## Crystals that contain boron: densities of states near the Fermi level from calculations

What you see in the table are the densities of states near the Fermi level of 10 crystals that contain boron, calculated with vdW-DF-cx using SIESTA. Keep in mind that the mean atomic mass comes from the formula, not from the calculations.

| crystal | structure | DOS within 0.2 eV of the Fermi level (states/eV per atom) | mean atomic mass (u) |
|---|---|---|---|
| CrBC | R-3m | 0.663 | 24.9 |
| HfB | rock salt | 0.540 | 94.7 |
| YNi2B2C | I4/mmm | 0.481 | 40.0 |
| AlBSbN | Cm | 0.296 | 43.4 |
| Co2MoB4 | Immm | 0.270 | 36.7 |
| FeB3N4 | P-6m2 | 0.165 | 18.0 |
| InBSbN | R3m | 0.133 | 65.3 |
| InBN2 | P-6m2 | 0.110 | 38.4 |
| B2SbN3 | Fmm2 | 0.080 | 30.9 |
| InBP2 | R3m | 0.073 | 46.9 |

The density of states near the Fermi level spans from 0.073 states/eV per atom for InBP2 up to 0.663 states/eV per atom for CrBC. In this table there is no clear connection between the density of states near the Fermi level and the mean atomic mass.